The substitution energy, maximum atomic spin moment and gap between filled and empty levels of 6 point defects in crystals that contain silicon fill the table below. None of these numbers is measured. VASP computes them all with PBE+D3(BJ).

\begin{tabular}{lrrrrr}
\hline
crystal & crystal structure & defect & substitution energy (eV) & max. spin moment of an atom (μB) & gap between filled and empty levels (eV) \\
\hline
SiS2 & P2\_1/c & B-doped, cell of 36 atoms & 2.164 & 0.18 & 0.00 \\
SiSeS & Pban & Br-doped, cell of 48 atoms & 0.721 & 0.23 & 0.71 \\
SiPBr & Ima2 & S-doped, cell of 30 atoms & 0.351 & 0.24 & 0.13 \\
Si3N4 & P6\_3/m & C-doped, cell of 28 atoms & 3.567 & 0.36 & 0.39 \\
MgAl2SiO6 & P-3m1 & Au-doped, cell of 40 atoms & 8.736 & 0.49 & 0.00 \\
CrSiTe3 & R-3 & P-doped, cell of 30 atoms & 0.694 & 3.01 & 0.08 \\
\hline
\end{tabular}

Knowing the maximum atomic spin moment of a crystal here tells us little about its gap between filled and empty levels. No crystal here has a maximum atomic spin moment above that of P-doped CrSiTe3, 3.01 μB, and none falls below that of B-doped SiS2, 0.18 μB. The defect energies apply to neutral defects and count atoms as exchanged with the pure elements.